### Calculated mean nearest-neighbour distance and density of crystals of space group P4mm

For 13 crystals of space group P4mm, the mean nearest-neighbour distance and density were calculated with PBEsol using VASP. The results are collected in the following table. The mean atomic mass is derived from the formula alone and does not come from the calculations. It should be recorded that these results do not show which of the crystals can actually be prepared. Some are known only from calculation.

```
crystal      mean atomic mass (u)  mean nearest-neighbour distance (Å)  density (g/cm³)
Cu3Te2                       89.2                                 2.60              7.9
HgSn2Pb2Te5                 149.0                                 3.06              8.1
Mg2In3As3                    77.2                                 2.94              5.9
NaZr2BiO6                    51.0                                 2.10              6.0
Ba2ZrHfAs4                  105.5                                 2.69              5.9
Ta2CuRu                     131.6                                 2.64             14.5
ZnSn2Pb3Se6                 116.5                                 2.79              7.3
CaHf2PbO6                    70.0                                 2.11              8.4
W3MoSe12                     99.7                                 2.34              5.1
FeCoNi3Pd3                   76.3                                 2.50             10.4
In2BiSb                     140.1                                 3.06              8.2
RuBiO3                       71.6                                 2.06              9.5
MgZrO3                       32.7                                 2.01              3.9
```

The mean atomic mass and the density do not appear to be related in any clear way here. Of the crystals in the table, 3 contain zirconium. Their mean density is 5.3 g/cm³, while that of the other crystals is 8.5 g/cm³. The highest density in the table belongs to Ta2CuRu, at 14.5 g/cm³. The lowest belongs to MgZrO3, at 3.9 g/cm³.